## Table of elastic constants C44 for crystals of space group R3m

Using UPET with PET-OMat-S, I obtained the elastic constants C44 of 13 crystals of space group R3m, listed in the table below. I derived the mean atomic mass from the chemical formula, not from the calculations.

\begin{tabular}{lrr}
\hline
crystal & mean atomic mass (u) & C44 (GPa) \\
\hline
AgAuI2 & 139.66 & 4.94 \\
NaBiPI & 97.46 & 15.19 \\
LiInTe2 & 94.24 & 1.37 \\
Mn2NiAgSb2 & 86.66 & 28.70 \\
Ta3AlNi8 & 86.61 & 74.91 \\
Zr2Hf2N3 & 83.06 & 69.94 \\
Zn8TeSe7 & 75.21 & 23.05 \\
Al6GaSb2As5 & 60.70 & 31.35 \\
Si4Ge4SnC & 53.36 & 37.78 \\
Si4GeSn3C8 & 39.82 & 108.11 \\
ZrHfAl4C5 & 39.79 & 128.45 \\
VAlSiC & 29.50 & 87.65 \\
Al5Ga2N7 & 26.60 & 102.58 \\
\hline
\end{tabular}

Looking at the mean atomic masses and elastic constants C44 together, a higher mean atomic mass is mostly accompanied by a lower elastic constant C44. For Ta3AlNi8 and Al6GaSb2As5, the trend is reversed: Ta3AlNi8 has the higher mean atomic mass of the two (86.61 u and 60.70 u), but the elastic constant C44 of Ta3AlNi8 (74.91 GPa) is higher than that of Al6GaSb2As5 (31.35 GPa). Of the crystals in the table, ZrHfAl4C5 has the highest elastic constant C44 (128.45 GPa) and LiInTe2 the lowest (1.37 GPa). I find a mean elastic constant C44 of 90.50 GPa for the 4 crystals that contain carbon, and 39.11 GPa for the rest.